I ran r2SCAN+D4 calculations in the unnamed plane-wave code for 20 crystals that contain indium, and the table collects the resulting maximum zone-centre phonon frequency without LO shift, minimum optical phonon frequency and density. The mean atomic mass is not a result of the calculations. I read it off the formula.

\begin{tabular}{lrrrrr}
\hline
crystal & structure & max. phonon at Γ, no LO shift (cm⁻¹) & min. optical phonon at Γ (cm⁻¹) & mean atomic mass (u) & density (g/cm³) \\
\hline
In2CdO4 & spinel & 608.82 & 85.3 & 58 & 6.98 \\
ZnIn2O4 & spinel & 602.06 & 79.3 & 51 & 6.76 \\
GaInN2 & P-4m2 & 636.91 & 151.2 & 53 & 6.66 \\
GaInCu2O4 & P-6m2 & 748.71 & 27.2 & 47 & 6.42 \\
InSe & Pnnm & 236.24 & 36.6 & 97 & 6.01 \\
In2Te5 & I4/m & 193.66 & 45.7 & 124 & 5.89 \\
AlIn3BiAs3 & Amm2 & 300.97 & 15.1 & 101 & 5.77 \\
InCuSe2 & I-42d & 215.04 & 56.5 & 84 & 5.75 \\
MgGaInO4 & Imma & 653.42 & 97.6 & 39 & 5.64 \\
In2TeSe & R3m & 212.56 & 37.0 & 109 & 5.50 \\
Ga3InAs4 & P-43m & 255.45 & 65.6 & 78 & 5.43 \\
InSe & P6\_3/mmc & 227.44 & 15.9 & 97 & 5.37 \\
GaInSe2 & P6\_3mc & 269.85 & 16.3 & 86 & 5.22 \\
In2AsP & R3m & 308.98 & 48.4 & 84 & 5.19 \\
In2SeS & P-3m1 & 278.92 & 18.0 & 85 & 5.00 \\
In2SeS & P-6m2 & 279.05 & 17.7 & 85 & 5.00 \\
InP & wurtzite & 336.66 & 53.1 & 73 & 4.75 \\
Mg2InAgS4 & I-42m & 351.28 & 58.2 & 50 & 3.55 \\
KMg2InS4 & I-42m & 340.30 & 89.7 & 41 & 2.78 \\
LiMg2InS4 & I-42m & 375.87 & 107.1 & 37 & 2.75 \\
\hline
\end{tabular}

Of all the crystals in the table, GaInCu2O4 has the highest maximum zone-centre phonon frequency without LO shift, 748.71 cm⁻¹. The lowest maximum zone-centre phonon frequency without LO shift, 193.66 cm⁻¹, belongs to In2Te5. As a rule of thumb, the maximum zone-centre phonon frequency without LO shift and the mean atomic mass pull in opposite directions here: where the maximum zone-centre phonon frequency without LO shift is higher, the mean atomic mass tends to be lower. The tendency does not hold for AlIn3BiAs3 compared with InCuSe2. Although the maximum zone-centre phonon frequency without LO shift of AlIn3BiAs3 is higher (300.97 cm⁻¹ against 215.04 cm⁻¹), its mean atomic mass, 101 u, is higher than the 84 u of InCuSe2. The 4 crystals that contain oxygen average 653.25 cm⁻¹ in maximum zone-centre phonon frequency without LO shift. The remaining ones average 301.20 cm⁻¹.